## Work function and density of states near the Fermi level of films with (11-20) faces

The 15 films with (11-20) faces in the table below were treated with optB88-vdW in CP2K, and their calculated work function and density of states near the Fermi level are listed. All calculations were carried out on structures relaxed beforehand with PBE.

| crystal | crystal structure | film | work function (eV) | DOS within 0.2 eV of the Fermi level (states/eV per atom) |
|---|---|---|---|---|
| Hf2Ti2CN3(11-20) | R-3m | 7.8 Å | 3.61 | 0.5 |
| Ti2CN(11-20) | P-3m1 | 9.0 Å | 3.69 | 0.6 |
| TiS(11-20) | WC type | 11.4 Å | 3.99 | 0.7 |
| ZrNbN2(11-20) | P-6m2 | 9.2 Å | 4.07 | 0.6 |
| InAg(11-20) | P3m1 | 9.8 Å | 4.08 | 0.3 |
| TaNbCN(11-20) | R3m | 7.9 Å | 4.26 | 0.4 |
| WMoC(11-20) | R3m | 4.5 Å | 4.28 | 1.0 |
| NbSiC2(11-20) | R3m | 8.0 Å | 4.33 | 0.3 |
| MoP(11-20) | WC type | 9.7 Å | 4.81 | 0.9 |
| MoSiC2(11-20) | P6_3mc | 7.8 Å | 4.85 | 0.3 |
| WC(11-20) | – | 9 Å, C at the surface | 4.90 | 0.5 |
| Ga2SbP(11-20) | R-3m | 3.7 Å | 5.06 | 0.5 |
| W3AsC2(11-20) | – | 9 Å, As at the surface | 5.06 | 0.5 |
| Si2GeC(11-20) | P3m1 | 5.2 Å | 5.17 | 0.5 |
| W3PC2(11-20) | – | 9 Å, P at the surface | 5.27 | 0.5 |

The largest work function in the table is that of W3PC2(11-20) (5.27 eV), and the smallest is that of Hf2Ti2CN3(11-20) (3.61 eV). For the crystals in the table, the work function and the density of states near the Fermi level appear to be unrelated. The work function of WMoC(11-20) (4.28 eV) is close to that of NbSiC2(11-20) (4.33 eV), whereas their densities of states near the Fermi level differ appreciably (1.0 states/eV per atom and 0.3 states/eV per atom).